The table lists the birefringence, electronic permittivity and elastic constant C12 of 7 crystals that contain germanium, calculated with r2SCAN in the unnamed code.

```
crystal    structure  birefringence, extraordinary less ordinary index  electronic relative permittivity  C12 (GPa)
ZnGeO3           R-3                                           -0.0429                             4.009        169
Ge3N4          I-43d                                            0.0000                             5.310        164
Ge3N4         P6_3/m                                            0.0320                             4.774        164
ThGeO4      I4_1/amd                                            0.0767                             3.724         60
Mg2SiGeO6         R3                                           -0.0656                             3.197        150
ZrGeO4        I4_1/a                                           -0.0576                             4.529        180
GeO2          P3_121                                            0.0276                             2.949         24
```

The highest elastic constant C12 belongs to ZrGeO4 and the lowest elastic constant C12 to GeO2. Crystals with a higher elastic constant C12 tend to have a higher electronic permittivity as well. Compare ZrGeO4 and Ge3N4 (I-43d): elastic constant C12 180 GPa and 164 GPa, electronic permittivity 4.529 and 5.310. Despite the higher elastic constant C12, ZrGeO4 has the lower electronic permittivity.